# Crystals of space group C2, volume per atom, band gap on the k-point mesh and formation energy

This entry collects volume per atom, band gap on the k-point mesh and formation energy of 11 crystals of space group C2. We calculated everything with PBE+U, using VASP. Gaps under 0.1 eV are given as zero. Mean atomic mass is worked out from the formula, not computed in the runs.

\begin{tabular}{lrrrr}
\hline
crystal & volume per atom (Å³) & gap on the k-point mesh (eV) & mean atomic mass (u) & formation energy (eV/atom) \\
\hline
TbFe3B4O12 & 10.26 & 2.5 & 28.08 & -2.588 \\
CaFe2GeO6 & 12.36 & 2.5 & 32.04 & -2.217 \\
CaV2F10 & 16.12 & 2.1 & 25.53 & -3.327 \\
V2ZnCoO7 & 14.00 & 2.1 & 30.74 & -2.083 \\
BaCo2Bi2O7 & 17.99 & 1.6 & 65.43 & -1.735 \\
V4Co3O6F6 & 13.79 & 1.4 & 31.08 & -2.172 \\
SrCo2Sb2O7 & 17.43 & 1.3 & 46.75 & -1.823 \\
Mn9Zn2CdO16 & 11.76 & 1.3 & 35.49 & -1.967 \\
Li6Mn5O12 & 9.23 & 0.5 & 22.10 & -2.113 \\
SrYCo4O7 & 13.34 & 0.2 & 40.33 & -2.095 \\
SrEu3Si2Ge6 & 25.19 & 0.0 & 86.29 & -0.419 \\
\hline
\end{tabular}

In most cases the crystal with the higher mean atomic mass also has the larger volume per atom. Not every pair follows it. For Mn9Zn2CdO16 the mean atomic mass is 35.49 u and for CaV2F10 it is 25.53 u, but the volume per atom of Mn9Zn2CdO16 (11.76 Å³) is smaller than that of CaV2F10 (16.12 Å³).

On average, the volume per atom is 18.65 Å³ for the 3 crystals that contain strontium and 13.19 Å³ for the others. The volume per atom of SrEu3Si2Ge6 is largest in the table at 25.19 Å³, while that of Li6Mn5O12 is smallest at 9.23 Å³.